## Net spin moment per atom and work function in films that contain chromium

The net spin moment per atom and work function of 6 films that contain chromium follow. They were calculated with VASP 6.6.1, using LDA. The atomic positions and cells were relaxed with PBEsol before this step.

\begin{tabular}{lrrrr}
\hline
crystal & crystal structure & film & net moment per atom (μB) & work function (eV) \\
\hline
Ti2Cr2BiSb3(10-10) & – & 14 Å, Bi at the surface & 0.61 & 4.8 \\
CrCo2Si(110) & Heusler & 5.9 Å & 0.54 & 5.0 \\
TiCrSb2(10-10) & – & 14 Å, Sb at the surface & 0.60 & 4.9 \\
TiCrSe2(11-20) & P-3m1 & 7.1 Å & 0.98 & 4.5 \\
ZnCrTe2(11-20) & R-3m & 5.9 Å & 0.92 & 4.6 \\
CrSn2(0001) & P6\_422 & 12.4 Å & 0.82 & 4.4 \\
\hline
\end{tabular}

The net spin moment per atom and the work function tend to move in opposite directions. A larger net spin moment per atom usually comes with a smaller work function. An exception: TiCrSe2(11-20) has a larger net spin moment per atom than CrSn2(0001) (0.98 μB against 0.82 μB). Its work function is larger all the same (4.5 eV against 4.4 eV).